Computed formation energy, transverse speed of sound and elastic constant C13 for crystals of space group P-62m

Calculations with PBEsol in the unnamed code provided the formation energy, transverse speed of sound and elastic constant C13 of the 11 crystals of space group P-62m listed here.

| crystal | formation energy (eV/atom) | transverse speed of sound (km/s) | C13 (GPa) |
|---|---|---|---|
| TaMo2N3 | -0.7804 | 4.140 | 213.97 |
| TaPdSi | -0.6153 | 2.988 | 169.16 |
| HfMoSi | -0.6756 | 3.030 | 149.78 |
| ZrTi5O6 | -2.7029 | 4.933 | 141.97 |
| ZrPdSi | -1.0391 | 3.261 | 137.46 |
| TiMoGe | -0.4586 | 2.919 | 132.89 |
| TiNbGe | -0.6246 | 3.380 | 132.18 |
| ScPdSi | -1.0435 | 3.417 | 118.01 |
| Ti3In3Ir2 | -0.5450 | 2.679 | 88.01 |
| Sc3Al3Ga2Pt | -0.8752 | 3.673 | 72.20 |
| ScTi5 | 0.0263 | 3.302 | 69.32 |

In general, the transverse speed of sound is lower where the formation energy is higher. ScTi5 does not follow this tendency: its formation energy is higher than that of TaPdSi (0.0263 eV/atom compared with -0.6153 eV/atom), yet its transverse speed of sound is higher (3.302 km/s compared with 2.988 km/s). The highest transverse speed of sound belongs to ZrTi5O6 (4.933 km/s). The lowest belongs to Ti3In3Ir2 (2.679 km/s).